## Table of gap between filled and empty levels and maximum atomic spin moment for point defects in crystals that contain germanium

The table lists gap between filled and empty levels and maximum atomic spin moment for 6 point defects in crystals that contain germanium, calculated with PBE in SIESTA. Before the calculations, each structure was relaxed using PBEsol.

```
crystal,crystal structure,defect,gap between filled and empty levels (eV),max. spin moment of an atom (μB)
GeO2,P3_221,5.56% N,1.29,0.88
Si3GeO8,C2,"B-doped, cell of 24 atoms",0.17,0.22
Mg2SiGeN4,P2_1,"Fe-doped, cell of 32 atoms",0.16,3.02
TiSi2Ge3N8,Pm,"S-doped, cell of 42 atoms",0.00,0.43
Ge2SiN4,P2_1/m,"Ge vacancy (site 1 of 2), cell of 27 atoms",0.00,0.96
MgGa2GeN4,Pmm2,"Bi-doped, +2% biaxial strain in the (001) plane, cell of 32 atoms",0.00,0.20
```

No clear relation between gap between filled and empty levels and maximum atomic spin moment appears in this table.